Net spin moments per atom of crystals of two elements

This screening covered 18 crystals of two elements. Their net spin moments per atom were computed with LAK in VASP and are collected in the table. The structures were not relaxed with the method used for these calculations. They come from an earlier relaxation with PBEsol. The mean atomic mass is not a calculated result. It follows directly from the chemical formula.

```
crystal,structure,net moment per atom (μB),mean atomic mass (u)
FePt3,P4/mmm,0.000,160.27
CoCu3,Cmmm,0.453,62.39
V2Se5,Pmmn,0.049,70.96
Mn3O4,Fdd2,0.000,32.69
NiCu,Fdd2,0.288,61.12
MnS,Cmc2_1,0.000,43.50
Li11Co2,I-43m,0.222,14.94
Co7Pt,Fmm2,1.653,75.95
FeAs,Pnma,0.000,65.38
MnNi3,Cu3Au type,1.388,57.75
V2Se5,Cmmm,0.084,70.96
FeSb,Cmcm,0.000,88.80
NiO,R-3m,0.000,37.35
FeO,rock salt,2.000,35.92
MnS2,Pa-3,0.334,39.69
FeNi,Pmmn,1.760,57.27
MnTe,wurtzite,2.500,91.27
HoN,rock salt,2.000,89.47
```

With almost equal mean atomic mass, 88.80 u for FeSb and 89.47 u for HoN, the two crystals still differ clearly in net spin moment per atom: 0.000 μB and 2.000 μB. Set against the mean atomic mass, the net spin moment per atom of these crystals shows no evident trend.